### Calculated maximum gap near the Fermi level and maximum atomic spin moment for point defects in crystals that contain silicon

The maximum gap near the Fermi level and maximum atomic spin moment of 10 point defects in crystals that contain silicon were computed at the DD-r2SCANH level with VASP 6.6.1. The table below collects the results. All structures used here had been relaxed beforehand with r2SCAN.

```
crystal     crystal structure                      defect  max. gap near the Fermi level (eV)  max. spin moment of an atom (μB)
SiC                    P6_3mc  Mn-doped, cell of 32 atoms                                0.44                             3.337
Si2N2O                 Cmc2_1  Na-doped, cell of 30 atoms                                3.33                             0.633
SiSn6O8                 F-43m  Ga-doped, cell of 30 atoms                                1.79                             0.367
SiO2                 P4_2/mnm  Li-doped, cell of 24 atoms                                6.37                             0.365
Mg2SiO4                 P-3m1   B-doped, cell of 42 atoms                                5.24                             0.311
Cu2SiS3                Cmc2_1  Cl-doped, cell of 36 atoms                                1.37                             0.188
Si4GeSnC4                 I-4  Ga-doped, cell of 40 atoms                                1.12                             0.170
ZnAg2SiTe4                I-4  Bi-doped, cell of 40 atoms                                0.86                             0.159
SiS2                    I-42d  Ga-doped, cell of 24 atoms                                4.20                             0.106
Si                       C2/m                    2.08% Al                                0.42                             0.052
```

- Li-doped SiO2 had the largest maximum gap near the Fermi level in the table (6.37 eV), and Si with 2.08% Al had the smallest maximum gap near the Fermi level (0.42 eV).
- In these results, maximum atomic spin moment and maximum gap near the Fermi level did not appear to be related in any clear way.
- A similar maximum atomic spin moment did not mean a similar maximum gap near the Fermi level: Ga-doped SiSn6O8 and Li-doped SiO2 had 0.367 μB and 0.365 μB, yet 1.79 eV and 6.37 eV.
- Of the entries, 4 contain oxygen. Their mean maximum gap near the Fermi level was 4.18 eV, compared with 1.40 eV for the others.